**Calculated mean nearest-neighbour distance, effective electron mass and minimum direct gap of crystals of space group P-3m1**

Calculations with PBE in GPAW gave the mean nearest-neighbour distance, effective electron mass and minimum direct gap shown here for 13 crystals of space group P-3m1.

| crystal | mean nearest-neighbour distance (Å) | electron mass (mₑ) | minimum direct gap (eV) |
|---|---|---|---|
| Na2PtC2 | 1.9775 | 0.15 | 0.41 |
| K2PtC2 | 2.1222 | 0.27 | 1.00 |
| Rb2PtC2 | 2.1871 | 0.31 | 1.12 |
| HfAl2CdO6 | 1.9273 | 0.32 | 1.76 |
| Na3TaNb2O9 | 2.1476 | 0.41 | 2.02 |
| SrCaMg2H8 | 1.9111 | 0.64 | 2.52 |
| RbAgCl2 | 2.9649 | 0.38 | 2.59 |
| K2BaS2 | 3.1206 | 0.33 | 2.75 |
| MgAl2C2 | 2.1143 | 0.36 | 2.97 |
| Ba2MgBr6 | 3.0344 | 0.43 | 3.31 |
| Ba3Ta2CdO9 | 2.1980 | 0.97 | 3.64 |
| YScAl2O6 | 1.9418 | 0.42 | 4.14 |
| ScInF6 | 2.1404 | 0.61 | 4.15 |

Of all entries, Ba3Ta2CdO9 has the largest effective electron mass, 0.97 mₑ, and Na2PtC2 the smallest effective electron mass, 0.15 mₑ. The table shows a tendency for the effective electron mass to be larger in crystals whose minimum direct gap is larger. Against the trend, K2BaS2, although its minimum direct gap (2.75 eV) is larger than that of Na3TaNb2O9 (2.02 eV), has an effective electron mass of 0.33 mₑ, which is smaller than the 0.41 mₑ of Na3TaNb2O9. MgAl2C2 and SrCaMg2H8 also depart from the tendency. MgAl2C2 has the larger minimum direct gap (2.97 eV vs. 2.52 eV) but the smaller effective electron mass (0.36 mₑ vs. 0.64 mₑ).